Each row holds one of 6 point defects in crystals that contain sulfur. The columns give the density of states near the Fermi level and outward shift of the neighbours, calculated with PBE in GPAW.

| crystal | crystal structure | defect | DOS within 0.4 eV of the Fermi level (states/eV per atom) | mean outward shift of neighbours (Å) |
|---|---|---|---|---|
| Ta4MnS8 | P6_3/mmc | Mn-on-Ta antisite (site 2 of 2), cell of 26 atoms | 0.3 | -0.1 |
| Hf2S | P6_3/mmc | S vacancy, cell of 23 atoms | 0.5 | -0.1 |
| B2TeS2 | – | Te vacancy, sheet, cell of 34 atoms | 0.3 | -0.1 |
| ZrHfGe2S2 | P4mm | Zr vacancy, cell of 23 atoms | 0.2 | 0.0 |
| Li2Mg3As2S | P4/mmm | As vacancy, cell of 31 atoms | 0.2 | 0.2 |
| Cd2SeS | R-3m | Se vacancy, cell of 27 atoms | 0.1 | 0.2 |

Among these crystals, the density of states near the Fermi level is highest for the S vacancy in Hf2S (0.5 states/eV per atom). It is lowest for the Se vacancy in Cd2SeS (0.1 states/eV per atom). A larger outward shift of the neighbours tends to go with a lower density of states near the Fermi level. The rule does not hold for every pair.